The following table holds results for 9 crystals that contain gallium, namely their density, elastic constant C12 and mean nearest-neighbour distance. These were computed with PET-OMat-S in UPET. The mean atomic mass in the table is not a result of the calculations. It follows directly from the chemical formula.

| crystal | structure | density (g/cm³) | C12 (GPa) | mean atomic mass (u) | mean nearest-neighbour distance (Å) |
|---|---|---|---|---|---|
| Cr3Ga2Mo3 | R32 | 8.808 | 149.4 | 72.91 | 2.454 |
| MnGa2Pt4Re | R-3m | 15.612 | 188.2 | 145.11 | 2.642 |
| Al4GaHgSe8 | F-43m | 5.088 | 48.7 | 72.14 | 2.598 |
| TaGa3 | I4/mmm | 10.105 | 121.0 | 97.53 | 2.701 |
| Al2GaP3 | P3m1 | 2.872 | 47.9 | 36.10 | 2.383 |
| Sc6AlGaC2 | P4/mmm | 3.563 | 40.2 | 39.05 | 2.433 |
| AlGa2In3N6 | P3m1 | 6.016 | 90.6 | 49.58 | 2.012 |
| La2AlGaNi8 | P-6m2 | 7.811 | 94.9 | 70.34 | 2.526 |
| Ga2In3As4P | R3m | 5.064 | 32.6 | 81.46 | 2.543 |

Looking at the elastic constant C12 column, MnGa2Pt4Re comes out on top with 188.2 GPa and Ga2In3As4P at the bottom with 32.6 GPa. As a general tendency, the elastic constant C12 and the density rise together: crystals whose elastic constant C12 is higher usually have a higher density. One exception is Al2GaP3 compared with Ga2In3As4P: its elastic constant C12 is higher, 47.9 GPa against 32.6 GPa, but its density of 2.872 g/cm³ is lower than the 5.064 g/cm³ of Ga2In3As4P. If only the 5 crystals that contain aluminium are considered, the mean elastic constant C12 is 64.5 GPa. The remaining crystals give a mean of 122.8 GPa.